The following table presents calculated values of the band gap, lattice parameter a and density for 7 crystals with the wurtzite structure that contain arsenic. The calculations were performed in VASP with r2SCAN. Unlike the other columns, the mean atomic mass is not calculated but is determined by the formula alone.

```
crystal  band gap (eV)  mean atomic mass (u)  a (Å)  density (g/cm³)
WAs                0.0                129.38  3.037            12.40
TaAs               0.0                127.94  3.050            11.43
RuAs               0.0                 88.00  3.817             7.25
NbAs               0.0                 83.91  3.495             6.52
GaAs               0.9                 72.32  3.994             5.28
AlAs               2.1                 50.95  4.004             3.70
BAs                1.3                 42.87  3.367             5.20
```

Among these crystals, the lattice parameter a is largest for AlAs (4.004 Å) and smallest for WAs (3.037 Å). Crystals with a higher density tend to have a smaller lattice parameter a, although the relation is not strict. The tendency does not hold for RuAs and BAs. The density is 7.25 g/cm³ for RuAs and 5.20 g/cm³ for BAs, but the lattice parameter a of RuAs, 3.817 Å, is larger than the 3.367 Å of BAs. In the sequence BAs 3.367 Å, AlAs 4.004 Å, GaAs 3.994 Å, where only one element changes down a group, the lattice parameter a rises at some steps and falls at others.